This table holds calculated values of the density, mean nearest-neighbour distance and Fermi velocity for 7 crystals of the Cu3Au type that contain tin, obtained with r2SCAN in VASP 6.6.1.

| crystal | density (g/cm³) | mean nearest-neighbour distance (Å) | mean Fermi velocity (×10⁵ m/s) |
|---|---|---|---|
| La3Sn | 6.9 | 3.57 | 3.41 |
| LaSn3 | 7.5 | 3.39 | 6.62 |
| YSn3 | 7.1 | 3.32 | 7.65 |
| AgSn3 | 7.8 | 3.27 | 8.98 |
| Ag3Sn | 9.8 | 2.99 | 12.11 |
| Fe3Sn | 8.5 | 2.70 | 5.54 |
| Ni3Sn | 9.7 | 2.61 | 1.53 |

The mean nearest-neighbour distance is largest for La3Sn, at 3.57 Å, and smallest for Ni3Sn, at 2.61 Å. Where the mean nearest-neighbour distance is larger, the density is mostly lower. The tendency does not hold for LaSn3 and YSn3. With 3.39 Å against 3.32 Å, LaSn3 has the larger mean nearest-neighbour distance, yet its density is higher: 7.5 g/cm³ against 7.1 g/cm³.